**Calculated Young's modulus and maximum zone-centre phonon frequency without LO shift for crystals of space group I-4m2 that contain sulfur**

The table lists Young's modulus and maximum zone-centre phonon frequency without LO shift for 9 crystals of space group I-4m2 that contain sulfur. All values were calculated at the PBEsol level with the unnamed code.

\begin{tabular}{lrr}
\hline
crystal & Young's modulus (GPa) & max. phonon at Γ, no LO shift (cm⁻¹) \\
\hline
Hg5Se2S3 & 41.36 & 258.0 \\
CdHg4S5 & 44.23 & 272.6 \\
Cd3Hg2SeS4 & 44.64 & 279.0 \\
ZnHg4S5 & 49.74 & 281.3 \\
Mg5Te4S & 33.05 & 306.1 \\
MgHg4S5 & 44.06 & 342.7 \\
Mg2Zn2CdS5 & 61.51 & 389.4 \\
ZrHfSi2S8 & 113.33 & 576.3 \\
Zn3Be2SeS4 & 108.51 & 589.6 \\
\hline
\end{tabular}

In most cases, the higher the Young's modulus, the higher the maximum zone-centre phonon frequency without LO shift. CdHg4S5 departs from the tendency relative to Mg5Te4S: Young's modulus 44.23 GPa against 33.05 GPa, maximum zone-centre phonon frequency without LO shift 272.6 cm⁻¹ against 306.1 cm⁻¹. Its maximum zone-centre phonon frequency without LO shift is thus lower although its Young's modulus is higher. Likewise, Cd3Hg2SeS4 (Young's modulus 44.64 GPa, maximum zone-centre phonon frequency without LO shift 279.0 cm⁻¹) and MgHg4S5 (Young's modulus 44.06 GPa, maximum zone-centre phonon frequency without LO shift 342.7 cm⁻¹) do not follow the tendency: Cd3Hg2SeS4 has the higher Young's modulus, but its maximum zone-centre phonon frequency without LO shift is lower. Maximum zone-centre phonon frequency without LO shift: maximum 589.6 cm⁻¹ for Zn3Be2SeS4, minimum 258.0 cm⁻¹ for Hg5Se2S3. The data say nothing about whether the crystals can be prepared. Some of them are purely hypothetical.